Included here are 10 crystals of space group P-31m, each with its density and minimum optical phonon frequency. The calculations were carried out in MACE at the MACE-MPA-0 level.

```
crystal      density (g/cm³)  min. optical phonon at Γ (cm⁻¹)
Li2SnF6                3.952                              165
Li2ZrF6                3.417                              155
Li2NbF6                3.426                              139
Co7Ni2                 8.941                              117
SrBi2O6                6.594                               80
ScAl5Ag6O12            5.901                               63
LiInPb2O6              7.763                               47
AuPdSn2               10.106                               46
LiGaPb2O6              7.886                               39
LiAlPb2O6              7.623                               26
```

There is a broad tendency for a higher density to go with a lower minimum optical phonon frequency. The trend does not hold for Co7Ni2 and LiAlPb2O6. Although Co7Ni2 has the higher density of the two (8.941 g/cm³ versus 7.623 g/cm³), its minimum optical phonon frequency of 117 cm⁻¹ is higher than that of LiAlPb2O6 (26 cm⁻¹). The highest density in the table belongs to AuPdSn2 (10.106 g/cm³), and the lowest to Li2ZrF6 (3.417 g/cm³). Splitting the table, the 3 crystals that contain fluorine average 3.598 g/cm³ in density, and the remainder 7.831 g/cm³. Along LiAlPb2O6 7.623 g/cm³, LiGaPb2O6 7.886 g/cm³, LiInPb2O6 7.763 g/cm³, where one element is swapped for its heavier group neighbour at each step, the density does not follow a single direction.